### Worked example: maximum gap near the Fermi level and distance to the site's neighbours of point defects in crystals that contain gallium

For this exercise, 6 point defects in crystals that contain gallium were calculated with PBEsol in the unnamed code, and the table gives their maximum gap near the Fermi level and distance to the site's neighbours.

```
crystal    crystal structure                                                             defect  max. gap near the Fermi level (eV)  mean distance to neighbours (Å)
GaIn2AsP2                 Cm                                         Hg-doped, cell of 36 atoms                                0.28                            2.541
AlGaInSb3                 Cm                                         Ge-doped, cell of 36 atoms                                0.26                            2.537
Ga7InP8                I-4m2                                         As-doped, cell of 32 atoms                                1.28                            2.442
Ga2AsP                    Cm  Al-doped, +2% biaxial strain in the (010) plane, cell of 32 atoms                                0.74                            2.434
Ba2NbGaO6             P4/mmm                                          F-doped, cell of 40 atoms                                0.96                            2.205
Sc2AlGaN4                I-4                                         In-doped, cell of 32 atoms                                2.70                            2.140
```

Here the maximum gap near the Fermi level and the distance to the site's neighbours tend to move in opposite directions. Check Hg-doped GaIn2AsP2 and Ge-doped AlGaInSb3 for yourself. Hg-doped GaIn2AsP2 has the larger maximum gap near the Fermi level (0.28 eV, against 0.26 eV for Ge-doped AlGaInSb3), yet its distance to the site's neighbours (2.541 Å) is larger than that of Ge-doped AlGaInSb3 (2.537 Å).